This table gathers calculated surface energy relative to the bulk and H2, ionisation energy and minimum direct gap for 6 films with (001) faces that contain germanium. The calculations were done in VASP with PBEsol.

```json
[
  {"crystal": "GeSn(001)", "crystal structure": "Pmma", "film": "6.2 Å, H-capped", "surface energy against bulk and H2 (J/m²)": 0.77, "ionisation energy (eV)": 4.90, "minimum direct gap (eV)": 0.65},
  {"crystal": "Ge3Sn(001)", "crystal structure": "C2/m", "film": "14.3 Å, H-capped", "surface energy against bulk and H2 (J/m²)": 0.59, "ionisation energy (eV)": 4.37, "minimum direct gap (eV)": 0.19},
  {"crystal": "SiGeSn(001)", "crystal structure": "C2/m", "film": "16.0 Å, H-capped", "surface energy against bulk and H2 (J/m²)": 0.56, "ionisation energy (eV)": 4.53, "minimum direct gap (eV)": 0.62},
  {"crystal": "SiGe(001)", "crystal structure": "C2/c", "film": "8.3 Å, H-capped", "surface energy against bulk and H2 (J/m²)": 0.50, "ionisation energy (eV)": 4.96, "minimum direct gap (eV)": 1.35},
  {"crystal": "Ge(001)", "crystal structure": "P4_32_12", "film": "5.3 Å, H-capped", "surface energy against bulk and H2 (J/m²)": 0.43, "ionisation energy (eV)": 5.20, "minimum direct gap (eV)": 2.01},
  {"crystal": "SiGe7(001)", "crystal structure": "C2/m", "film": "8.0 Å, H-capped", "surface energy against bulk and H2 (J/m²)": 0.32, "ionisation energy (eV)": 4.47, "minimum direct gap (eV)": 1.11}
]
```

Ge(001) has the highest ionisation energy here, 5.20 eV, while Ge3Sn(001) has the lowest ionisation energy, 4.37 eV. Crystals with a larger minimum direct gap mostly have a higher ionisation energy as well. The tendency does not hold everywhere. Compare SiGe7(001) and GeSn(001): the minimum direct gap is 1.11 eV for SiGe7(001) and 0.65 eV for GeSn(001), while the ionisation energy is 4.47 eV for SiGe7(001) and 4.90 eV for GeSn(001), so the ionisation energy of SiGe7(001) is lower. If we split the table, the 3 crystals that contain tin come to a mean ionisation energy of 4.60 eV, compared with 4.88 eV for the others.